Crystals of space group R3m that contain oxygen, minimum direct gap, longitudinal speed of sound, Poisson's ratio and bulk modulus

The table holds the minimum direct gap, longitudinal speed of sound, Poisson's ratio and bulk modulus of 14 crystals of space group R3m that contain oxygen. All values are my own calculations with PBEsol, run in Quantum ESPRESSO 7.5.

```
crystal   minimum direct gap (eV)  longitudinal speed of sound (km/s)  Poisson's ratio  bulk modulus (GPa)
MgCdO2                       0.73                                 5.4           0.3789              107.77
AgCNO                        1.72                                 2.9           0.4446               30.48
ScInO3                       2.31                                 6.7           0.3432              165.59
HfSnO3                       2.66                                 5.1           0.3114              131.41
MgAlInO4                     2.80                                 7.2           0.3215              164.76
Sc2ZnO4                      2.98                                 7.5           0.3422              163.13
AlGaO3                       2.98                                 8.4           0.2961              215.96
InAsO3                       3.03                                 4.7           0.3733               82.37
MgScGaO4                     3.31                                 7.7           0.3203              166.09
MgSc2O4                      3.34                                 8.1           0.3229              150.64
HfGeO3                       3.61                                 5.2           0.3319              126.91
YAsO3                        4.44                                 5.0           0.3665               73.00
KClO3                        4.98                                 3.5           0.2359               16.65
CsClO3                       5.19                                 2.7           0.2711               15.59
```

On the whole, the bulk modulus is higher where the longitudinal speed of sound is higher. An exception I find is MgSc2O4, whose longitudinal speed of sound (8.1 km/s) is higher than that of ScInO3 (6.7 km/s) while its bulk modulus (150.64 GPa) is lower than that of ScInO3 (165.59 GPa). MgCdO2 and HfSnO3 are another exception: MgCdO2 has the higher longitudinal speed of sound (5.4 km/s against 5.1 km/s), yet its bulk modulus is lower (107.77 GPa against 131.41 GPa). In this set the longitudinal speed of sound is lowest for CsClO3 (2.7 km/s) and highest for AlGaO3 (8.4 km/s).